Results for films with (101) faces: surface energy, density of states near the Fermi level and work function

Below are calculated values for 7 films with (101) faces. The table gives the surface energy, density of states near the Fermi level and work function, computed with LDA in VASP 6.6.1.

```
crystal	crystal structure	film	surface energy (J/m²)	DOS within 0.2 eV of the Fermi level (states/eV per atom)	work function (eV)
Fe2B(101)	I4/mcm	6.3 Å	3.55	1.0	4.8
Ta2Ni(101)	I4/mcm	9.4 Å	3.11	1.1	4.5
Ta2Si(101)	I4/mcm	9.7 Å	2.93	0.8	4.3
Hf2Si(101)	I4/mcm	4.0 Å	2.43	0.9	3.9
YTi2Ga4(101)	I4/mmm	8.3 Å	1.61	0.8	4.6
CuO(101)	P4_2/mmc	5.0 Å	0.79	0.6	5.9
Na2Au(101)	I4/mcm	4.3 Å	0.48	0.4	3.1
```

Of all crystals in the table, Fe2B(101) has the highest surface energy and Na2Au(101) the lowest. As a tendency, the surface energy is higher in crystals whose density of states near the Fermi level is higher. An exception to the trend: Ta2Ni(101) has a higher density of states near the Fermi level than Fe2B(101) (1.1 states/eV per atom against 1.0 states/eV per atom), but a lower surface energy (3.11 J/m² against 3.55 J/m²).